The table lists 9 crystals that contain selenium. For each one it gives the elastic constant C12, density and elastic constant C44. All values were calculated with r2SCAN+D4 in the unnamed code.

| crystal | structure | C12 (GPa) | density (g/cm³) | C44 (GPa) |
|---|---|---|---|---|
| CdSe | P4/nmm | 46 | 6.340 | 17.88 |
| CsSe2O6 | Fd-3m | 72 | 5.497 | 100.79 |
| Ga2TeSe | P-6m2 | 22 | 5.194 | 7.87 |
| Al2SeS | P-6m2 | 29 | 2.913 | 7.41 |
| BiSbSe3 | R3m | 25 | 6.662 | 16.69 |
| CdSe | zinc blende | 48 | 5.573 | 22.24 |
| Mg3Zn2CdSe6 | P31m | 46 | 4.340 | 16.56 |
| ZnSe | P4/nmm | 14 | 5.309 | 14.84 |
| In2SeS | P-6m2 | 25 | 4.998 | 8.35 |

The density ranges from 2.913 g/cm³ for Al2SeS up to 6.662 g/cm³ for BiSbSe3. There is a clear trend. A higher density tends to come with a higher elastic constant C44. A few crystals may break it. BiSbSe3 and CsSe2O6 go against the trend. The density is 6.662 g/cm³ for BiSbSe3 and 5.497 g/cm³ for CsSe2O6. But the elastic constant C44 is 16.69 GPa for BiSbSe3 and 100.79 GPa for CsSe2O6, so it is lower for BiSbSe3. Ga2TeSe breaks the pattern too when set beside Mg3Zn2CdSe6. It has the higher density of the two, 5.194 g/cm³ against 4.340 g/cm³. Its elastic constant C44 of 7.87 GPa is still lower than the 16.56 GPa found for Mg3Zn2CdSe6. CsSe2O6 and CdSe (zinc blende) nearly match in density (5.497 g/cm³ and 5.573 g/cm³). Their elastic constant C44 values, 100.79 GPa and 22.24 GPa, are far apart.